# Young's modulus, minimum optical phonon frequency, mean nearest-neighbour distance and elastic constant C12 of crystals of two elements

For 9 crystals of two elements, the Young's modulus, minimum optical phonon frequency, mean nearest-neighbour distance and elastic constant C12 given here were calculated with PET-OMAD-S, using UPET.

```
crystal,structure,Young's modulus (GPa),min. optical phonon at Γ (cm⁻¹),mean nearest-neighbour distance (Å),C12 (GPa)
W3Mo4,R3m,277.8,130.23,2.7163,204.98
Si5C3,P-43m,261.8,236.62,1.9877,109.19
Hf2Cu,I4/mmm,121.4,120.87,2.8093,71.91
RhBi,NiAs type,115.9,108.17,2.7571,114.87
Ta2Nb,CdI2 type,86.0,81.77,2.8018,149.51
PdSb,NiAs type,79.8,89.35,2.7406,102.23
Si5Pb3,R3m,65.4,28.46,2.4873,37.05
Pt2Sb3,P6_3/mmc,61.5,24.84,2.7712,112.14
Si3Sb4,P6_3/m,26.8,-32.44,2.6257,31.34
```

At 236.62 cm⁻¹, the minimum optical phonon frequency of Si5C3 is the highest listed here. The lowest value, -32.44 cm⁻¹, is that of Si3Sb4. The minimum optical phonon frequency and the Young's modulus tend to rise together: a higher minimum optical phonon frequency usually comes with a higher Young's modulus. Si5C3 goes against this trend. Its minimum optical phonon frequency is higher than that of W3Mo4, 236.62 cm⁻¹ against 130.23 cm⁻¹. Yet its Young's modulus is lower, 261.8 GPa against 277.8 GPa. The phonon frequencies are listed in the table below. Imaginary frequencies are written as negative numbers, and any of them means that the structure is not stable in this form.